For 7 crystals that contain oxygen, the table reports band gap and effective hole mass as obtained from calculations with WC. These calculations were carried out in SIESTA. The geometries used here come from an earlier relaxation with PBEsol.

| crystal | structure | band gap (eV) | hole mass (mₑ) |
|---|---|---|---|
| SiCO4 | P2_1 | 6.4 | 2.5 |
| ZrTi2Pb3O9 | Cm | 2.1 | 0.5 |
| Ti2SnPbO6 | P4/mmm | 1.2 | 0.4 |
| ZrTiPb2O6 | I4mm | 2.2 | 0.5 |
| ZrHf2TiO8 | P2/m | 2.3 | 1.9 |
| HfTi3O8 | Cm | 2.9 | 3.1 |
| In2Cu3RhO6 | C2/m | 0.6 | 1.2 |

SiCO4 shows the largest band gap in the table, with 6.4 eV. In2Cu3RhO6 lies at the other end, with 0.6 eV. Where the band gap is larger, the effective hole mass is usually larger as well. The trend does not hold for ZrTi2Pb3O9 relative to In2Cu3RhO6. The band gap is larger for ZrTi2Pb3O9 (2.1 eV) than for In2Cu3RhO6 (0.6 eV). The effective hole mass of ZrTi2Pb3O9 (0.5 mₑ) is nonetheless smaller than that of In2Cu3RhO6 (1.2 mₑ).